# Calculated formation energy, mean nearest-neighbour distance, elastic constant C12 and elastic constant C33 of crystals that contain thallium

Calculations with PET-OMat-S in UPET gave the formation energy, mean nearest-neighbour distance, elastic constant C12 and elastic constant C33 shown here for 11 crystals that contain thallium.

```
crystal	formation energy (eV/atom)	mean nearest-neighbour distance (Å)	C12 (GPa)	C33 (GPa)
Ti3V3Tl2C2 (P-4m2)	-0.254	2.248	103.45	245
TlIr2Sn2 (P-3m1)	0.036	2.736	91.53	118
AlTlAsP (P3m1)	-0.126	2.519	41.23	114
GaTlAsP (P3m1)	-0.027	2.531	37.69	113
In2TlP3 (I-4m2)	-0.083	2.594	22.34	76
ScTlTe2 (R-3m)	-0.936	3.089	16.28	59
ScTlAg2S4 (I-4)	-0.626	2.508	47.76	58
AlTlSeS (P4/mmm)	-0.241	2.799	46.17	50
MnTl2CoCl6 (P-3m1)	-1.092	2.631	10.88	39
Tl3BrCl2 (P-6m2)	-1.092	3.286	14.95	32
CsTlICl (P4mm)	-1.439	3.271	11.05	15
```

Crystals with a higher formation energy tend to have a higher elastic constant C33. An exception is GaTlAsP: its formation energy is higher than that of Ti3V3Tl2C2 (−0.027 eV/atom against −0.254 eV/atom), but its elastic constant C33 is lower (113 GPa against 245 GPa). The comparison of AlTlSeS with ScTlTe2 is also not in line with the tendency: AlTlSeS has the higher formation energy of the two (−0.241 eV/atom for AlTlSeS, −0.936 eV/atom for ScTlTe2), and nevertheless its elastic constant C33 is lower (50 GPa for AlTlSeS, 59 GPa for ScTlTe2). Across the table, the formation energy ranges from −1.439 eV/atom for CsTlICl to 0.036 eV/atom for TlIr2Sn2. Averaged over the 3 crystals that contain chlorine, the formation energy is −1.208 eV/atom. Over the others it is −0.282 eV/atom.